# Density and mean nearest-neighbour distance of crystals of space group Fm-3m

We begin with a table of 7 crystals of space group Fm-3m and their density and mean nearest-neighbour distance. The values come from calculations with SevenNet-l3i5, carried out in SevenNet. The mean atomic mass in the table is not a result of the calculations. It follows directly from the formula.

\begin{tabular}{lrrr}
\hline
crystal & density (g/cm³) & mean nearest-neighbour distance (Å) & mean atomic mass (u) \\
\hline
Cs2AgSbBr6 & 4.4 & 3.068 & 97.49 \\
Rb3Sb & 3.5 & 3.869 & 94.54 \\
Rb2HgMoF6 & 4.2 & 2.391 & 58.15 \\
La2TiMnS6 & 4.7 & 2.505 & 57.30 \\
Ba2LiReO6 & 6.7 & 2.140 & 56.38 \\
Sr2NiWO6 & 6.6 & 2.134 & 51.38 \\
Li3As & 2.8 & 2.653 & 23.94 \\
\hline
\end{tabular}

The mean nearest-neighbour distance and the density tend to move in opposite directions: where the mean nearest-neighbour distance is larger, the density is mostly lower. The tendency is not without exceptions. Compare Cs2AgSbBr6 with Rb2HgMoF6: the mean nearest-neighbour distance of Cs2AgSbBr6, 3.068 Å, is larger than the 2.391 Å of Rb2HgMoF6, and yet the density of Cs2AgSbBr6, 4.4 g/cm³, is higher than that of Rb2HgMoF6, 4.2 g/cm³. Of all the crystals listed, Rb3Sb has the largest mean nearest-neighbour distance, at 3.869 Å. The smallest mean nearest-neighbour distance belongs to Sr2NiWO6, at 2.134 Å.